Minimum optical phonon frequency, Debye temperature and minimum direct gap of crystals of space group I-4m2

Here we look at 11 crystals of space group I-4m2. Their minimum optical phonon frequency, Debye temperature and minimum direct gap were calculated with PBE in Quantum ESPRESSO and are given in the table.

```
crystal     min. optical phonon at Γ (cm⁻¹)  elastic Debye temperature (K)  minimum direct gap (eV)
Al3As2P                                  92                          424.4                    1.836
Al2GaAs2P                                82                          395.4                    1.302
Al2GaSbAs2                               67                          322.9                    0.759
B3PN2                                   354                         1438.5                    1.659
AlIn2As2P                                59                          292.5                    0.429
HfSi2SnO8                               142                          586.0                    2.613
Si4SnC5                                 140                          880.1                    1.239
AlGa2As2P                                81                          373.3                    1.077
AlGa2P3                                  97                          456.2                    1.786
Al3P2N                                  129                          603.7                    0.819
ScTaO4                                   93                          429.1                    3.096
```

B3PN2 has the highest Debye temperature here, 1438.5 K, while AlIn2As2P has the lowest Debye temperature, 292.5 K. On the whole, the minimum optical phonon frequency goes up with the Debye temperature: where the Debye temperature is higher, the minimum optical phonon frequency tends to be higher too. The tendency does not hold everywhere. Compare Si4SnC5 and HfSi2SnO8: the Debye temperature is 880.1 K for Si4SnC5 and 586.0 K for HfSi2SnO8, while the minimum optical phonon frequency is 140 cm⁻¹ for Si4SnC5 and 142 cm⁻¹ for HfSi2SnO8, so the minimum optical phonon frequency of Si4SnC5 is lower.